## A comparison of band gaps across crystals that contain gallium

For 9 crystals that contain gallium, the band gaps were calculated with PBE+SOC, using VASP, and the results are collected in the following table. These calculations start from structures that had already been relaxed with PBE. Of the quantities listed, only the mean atomic mass is independent of the calculations, since it is fixed by the formula.

```
crystal	mean atomic mass (u)	band gap (eV)
GaPb (I-4m2)	138.5	0.000
Ga3InAs4 (P-43m)	78.0	0.000
Ga3BAs4 (P-43m)	65.0	0.420
Ga2AsP (R3m)	61.3	0.638
Al3Ga2InN6 (P3m1)	34.9	1.236
Al2GaInS6 (R3)	43.1	1.279
ScAl2GaS6 (R3)	36.1	1.694
LuAl2GaS6 (R3)	49.1	1.761
YAl3Ga2N6 (P3m1)	32.8	2.296
```

As a rule, though with some exceptions, the crystals with a higher mean atomic mass are those with a smaller band gap. LuAl2GaS6 departs from this tendency. Its mean atomic mass is higher than that of Al3Ga2InN6 (49.1 u against 34.9 u), yet its band gap is larger (1.761 eV against 1.236 eV). The mean band gap is 1.653 eV among the 5 crystals that contain aluminium and 0.265 eV among those that do not.